## Computed defect formation energy, maximum shift of a host atom and density of states near the Fermi level, point defects in crystals that contain sulfur

The table lists the defect formation energy, maximum shift of a host atom and density of states near the Fermi level of 6 point defects in crystals that contain sulfur, calculated with rev-vdW-DF2 in VASP.

| crystal | crystal structure | defect | defect formation energy (eV) | max. shift of a host atom (Å) | DOS within 0.4 eV of the Fermi level (states/eV per atom) |
|---|---|---|---|---|---|
| TiMoS4 | R3m | Mo interstitial, cell of 25 atoms | 0.1 | 0.2 | 0.3 |
| NbSnS4 | P3m1 | Sn interstitial, cell of 25 atoms | 0.3 | 1.2 | 0.3 |
| TiTa2MoS8 | Pmm2 | Mo-on-Ta antisite (site 2 of 2), cell of 24 atoms | 0.5 | 0.0 | 0.6 |
| TaMoSeS3 | P3m1 | Mo-on-Se antisite, cell of 24 atoms | 4.0 | 0.2 | 0.5 |
| TaPtSnS6 | P3m1 | O interstitial, cell of 37 atoms | -0.7 | 0.3 | 0.2 |
| NbMoSe3S | P3m1 | Mo-on-Se antisite (site 1 of 3), cell of 24 atoms | 4.4 | 0.3 | 0.5 |

The density of states near the Fermi level ranges from 0.2 states/eV per atom for the O interstitial in TaPtSnS6 to 0.6 states/eV per atom for the Mo-on-Ta antisite in TiTa2MoS8. Where the density of states near the Fermi level is higher, the defect formation energy tends to be higher as well. The tendency does not hold for the Mo-on-Ta antisite in TiTa2MoS8 against the Mo-on-Se antisite in NbMoSe3S. With a density of states near the Fermi level of 0.6 states/eV per atom against 0.5 states/eV per atom, the Mo-on-Ta antisite in TiTa2MoS8 still has a defect formation energy of 0.5 eV, which is lower than the 4.4 eV of the Mo-on-Se antisite in NbMoSe3S.